## Computed density and volume per atom for crystals with the fcc structure

For 9 crystals with the fcc structure, the density and volume per atom given here were obtained from B3LYP calculations carried out with VASP.

```
crystal  density (g/cm³)  volume per atom (Å³)
Al                  2.62                  17.1
Sb                  7.02                  28.8
Cu                  8.38                  12.6
Ag                  9.29                  19.3
Pb                 10.48                  32.8
Pd                 11.23                  15.7
Hf                 13.02                  22.8
Au                 16.96                  19.3
Pt                 20.26                  16.0
```

The volume per atom is largest for Pb, at 32.8 Å³, and smallest for Cu, at 12.6 Å³. No evident connection between the density and the volume per atom emerges from these data. Mass and volume combine into density in a simple way: the mean atomic mass divided by the volume per atom, which for u and Å³ becomes g/cm³ after multiplication by 1.6605.